This page collects calculated cohesive energies for 10 crystals of two elements. The calculations used PBE0 as implemented in the unnamed plane-wave code. The column for mean atomic mass is taken from the formula of each crystal rather than calculated.

```
crystal	structure	mean atomic mass (u)	cohesive energy (eV/atom)
TeO2	Pbca	53.2	3.5
Na2Te	antifluorite	57.9	2.5
Li2Te	antifluorite	47.2	2.9
Li2O	antifluorite	10.0	3.8
HgF2	fluorite	79.5	2.1
SrF2	fluorite	41.9	5.1
SiF4	I-43m	20.8	4.8
Li2S	antifluorite	15.3	3.5
AlB2	AlB2 type	16.2	5.3
Rb2S	antifluorite	67.7	2.5
```

The mean atomic mass and the cohesive energy tend to move in opposite directions: where the mean atomic mass is higher, the cohesive energy is usually lower. SrF2 goes against this tendency. Its mean atomic mass is higher than that of Li2S (41.9 u against 15.3 u), yet its cohesive energy is higher (5.1 eV/atom against 3.5 eV/atom). The highest cohesive energy in the table belongs to AlB2 (5.3 eV/atom), the lowest to HgF2 (2.1 eV/atom).